## Surface energy and mean nearest-neighbour distance for films that contain aluminium

Listed below are 10 films that contain aluminium with their surface energy and mean nearest-neighbour distance. All values were calculated with SevenNet-0+D3(BJ), using SevenNet 0.13.0.

```
crystal            crystal structure    film  surface energy (J/m²)  mean nearest-neighbour distance (Å)
GaAlSb2(11-20)                  P3m1   6.5 Å                   0.55                                2.650
AlGa2Sb3(11-20)                 P3m1   6.5 Å                   0.60                                2.638
AlIn2SbAs2(010)                 Imm2   6.5 Å                   0.63                                2.587
Al4GaSb2P3(11-20)                R3m   8.1 Å                   0.74                                2.423
Al2InAs2P(010)                    Cm   4.1 Å                   0.71                                2.398
Al2GaAsP2(010)                  Imm2   5.9 Å                   1.00                                2.346
GaAlN2(110)                   P4/mmm  10.4 Å                   1.31                                2.034
AlGa2N3(11-20)                  P3m1   9.5 Å                   2.21                                1.884
AlN(10-10)                  wurtzite   5.4 Å                   2.39                                1.786
Al2O3(0001)                     R-3c   4.3 Å                   2.07                                1.745
```

On the whole, the mean nearest-neighbour distance is smaller where the surface energy is higher. Al4GaSb2P3(11-20) goes against this. Its surface energy is higher than that of Al2InAs2P(010) (0.74 J/m² against 0.71 J/m²), yet its mean nearest-neighbour distance is larger (2.423 Å against 2.398 Å).